**The density and volume per atom of crystals of space group P6_3mc from calculation**

We calculated the density and volume per atom of 11 crystals of space group P6_3mc with PBE in CP2K. The table collects the results. Mean atomic masses are obtained from the formulas alone and are not results of the calculations.

| crystal | density (g/cm³) | volume per atom (Å³) | mean atomic mass (u) |
|---|---|---|---|
| SiPbC2 | 7.54 | 14.3 | 65 |
| LuScOs4 | 15.94 | 17.0 | 163 |
| Al2BN3 | 3.24 | 9.1 | 18 |
| Li2SO | 2.03 | 12.7 | 15 |
| Ba3GaPO7 | 4.55 | 19.0 | 52 |
| ZrSiC2 | 4.43 | 13.4 | 36 |
| ScVSbP | 5.49 | 18.8 | 62 |
| HfSiC2 | 7.31 | 13.1 | 58 |
| TiSiC2 | 3.52 | 11.8 | 25 |
| GaInBiI | 5.64 | 38.3 | 130 |
| GeSn2C | 5.77 | 23.2 | 81 |

GaInBiI has the largest volume per atom in the table (38.3 Å³), and Al2BN3 has the smallest volume per atom (9.1 Å³). Crystals with a higher mean atomic mass tend to have a larger volume per atom. Against this tendency, SiPbC2 has a higher mean atomic mass than Ba3GaPO7 (65 u and 52 u) and still a smaller volume per atom (14.3 Å³ and 19.0 Å³). The volume per atom does not follow one direction along TiSiC2 11.8 Å³, ZrSiC2 13.4 Å³, HfSiC2 13.1 Å³, in which one element moves down its group.